## Young's modulus, minimum optical phonon frequency, Debye temperature and bulk modulus of crystals of space group P2/m

The table lists Young's modulus, minimum optical phonon frequency, Debye temperature and bulk modulus for 17 crystals of space group P2/m. All values were calculated with SevenNet-0 in SevenNet.

| crystal | Young's modulus (GPa) | min. optical phonon at Γ (cm⁻¹) | elastic Debye temperature (K) | bulk modulus (GPa) |
|---|---|---|---|---|
| Mg2ZnCd3Se6 | 46 | −74 | 210.24 | 30.7 |
| NbW3 | 116 | 71 | 210.63 | 279.7 |
| TiTaW2 | 108 | 63 | 211.86 | 214.9 |
| TaNbW2 | 122 | 58 | 217.84 | 251.3 |
| TaNb3S8 | 58 | −80 | 262.57 | 44.7 |
| Mg2ZnCd3S6 | 59 | −80 | 277.00 | 44.1 |
| FeNi2Pt | 153 | 57 | 309.82 | 173.2 |
| Ni2PdPt | 170 | 46 | 309.82 | 199.6 |
| Al3Cu5 | 93 | 85 | 327.94 | 133.0 |
| ScInO3 | 92 | −36 | 353.77 | 130.4 |
| Al3Co2CuRu2 | 160 | 90 | 403.32 | 158.0 |
| Li2CoGeO4 | 110 | −61 | 471.00 | 110.0 |
| Zr2HfN3 | 263 | 70 | 475.54 | 267.0 |
| ZrW2MoN4 | 316 | −103 | 476.43 | 354.9 |
| Hf2TiVO8 | 227 | −145 | 516.92 | 217.7 |
| HfMo3N4 | 338 | −106 | 534.28 | 329.4 |
| MgCdB4C4 | 133 | 21 | 563.29 | 149.2 |

As a rule, the entries with a higher Debye temperature are also those with a higher Young's modulus. Compare ScInO3 with TaNbW2. ScInO3 has the higher Debye temperature, 353.77 K against 217.84 K, and still its Young's modulus of 92 GPa is lower than the 122 GPa of TaNbW2. Li2CoGeO4 and Ni2PdPt are another exception. Li2CoGeO4 has the higher Debye temperature (471.00 K against 309.82 K), yet its Young's modulus is lower, at 110 GPa compared with 170 GPa. The Debye temperature barely separates Li2CoGeO4 (471.00 K) from Zr2HfN3 (475.54 K), whereas the Young's modulus does: 110 GPa against 263 GPa. The table gives the phonon frequencies. Imaginary frequencies are written with a minus sign, and their presence means this form of the structure is not stable.